**Density of states near the Fermi level and maximum atomic spin moment of selected point defects in crystals that contain vanadium**

The density of states near the Fermi level and maximum atomic spin moment of 8 point defects in crystals that contain vanadium were determined by r2SCAN calculations in the unnamed code and are presented below.

```
crystal	crystal structure	defect	DOS within 0.4 eV of the Fermi level (states/eV per atom)	max. spin moment of an atom (μB)
TiV3O8	Cmmm	P-doped, cell of 24 atoms	0.201	1.05
VO2	P4_2/mnm	Br-doped, cell of 24 atoms	0.213	1.11
NbV3O8	Cmmm	O vacancy (site 2 of 3), cell of 23 atoms	0.295	1.36
VPt3	I4/mmm	3.7% Au	0.808	1.41
NbVO4	I4_1md	V-on-Nb antisite, cell of 36 atoms	0.313	1.43
Ta2VB6	R-3m	Fe-doped, cell of 36 atoms	0.328	3.04
V2CoNiSi2	P-4m2	Cr-doped, cell of 24 atoms	0.484	3.09
V2O3	R-3c	25% Mn	0.510	4.04
```

The largest maximum atomic spin moment in the table, 4.04 μB, belongs to V2O3 with 25% Mn, and the smallest, 1.05 μB, to P-doped TiV3O8. A higher density of states near the Fermi level is, for the most part, accompanied by a larger maximum atomic spin moment. A counterexample is given by VPt3 with 3.7% Au and Fe-doped Ta2VB6. With a density of states near the Fermi level of 0.808 states/eV per atom, VPt3 with 3.7% Au exceeds Fe-doped Ta2VB6 (0.328 states/eV per atom) in this respect, but its maximum atomic spin moment, 1.41 μB, is smaller than the 3.04 μB found for Fe-doped Ta2VB6.